The table below lists the formation energy, lattice parameter b and density of states near the Fermi level of 17 crystals of space group F222, all calculated with PBEsol in VASP.

```
crystal     formation energy (eV/atom)  b (Å)  DOS within 0.2 eV of the Fermi level (states/eV per atom)
SrYPd4C4                         0.424  9.209                                                       0.45
SnPb                             0.059  8.448                                                       0.54
Mg2CuAuSi2                      -0.043  7.973                                                       0.38
ScTaIn2As2                      -0.241  9.119                                                       0.47
TiNiSi4                         -0.300  7.872                                                       0.56
ScNbSn4                         -0.351  9.425                                                       0.41
VSiGe                           -0.365  8.151                                                       0.60
ScTaAl2As2                      -0.454  8.752                                                       0.44
TiNbGe4                         -0.473  8.579                                                       0.34
ScNbGe4                         -0.490  8.728                                                       0.35
TiNbSi2Ge2                      -0.555  8.428                                                       0.28
ZrMoSi4                         -0.558  8.441                                                       0.33
TaNbSi4                         -0.590  8.389                                                       0.31
ZrTaSi4                         -0.613  8.432                                                       0.22
HfTiSi4                         -0.618  8.380                                                       0.34
ZrSiGe                          -0.639  8.731                                                       0.33
TiNbSi4                         -0.668  8.246                                                       0.26
```

Among these crystals, ZrTaSi4 has the lowest density of states near the Fermi level, 0.22 states/eV per atom, while VSiGe has the highest density of states near the Fermi level, 0.60 states/eV per atom. There is a tendency in the table: a higher formation energy mostly comes with a higher density of states near the Fermi level. Compare SrYPd4C4 with VSiGe. Although SrYPd4C4 has a higher formation energy (0.424 eV/atom versus -0.365 eV/atom), its density of states near the Fermi level is lower (0.45 states/eV per atom versus 0.60 states/eV per atom). If we split the table into the 3 crystals that contain zirconium and the rest, the mean density of states near the Fermi level comes out at 0.29 states/eV per atom and 0.41 states/eV per atom respectively.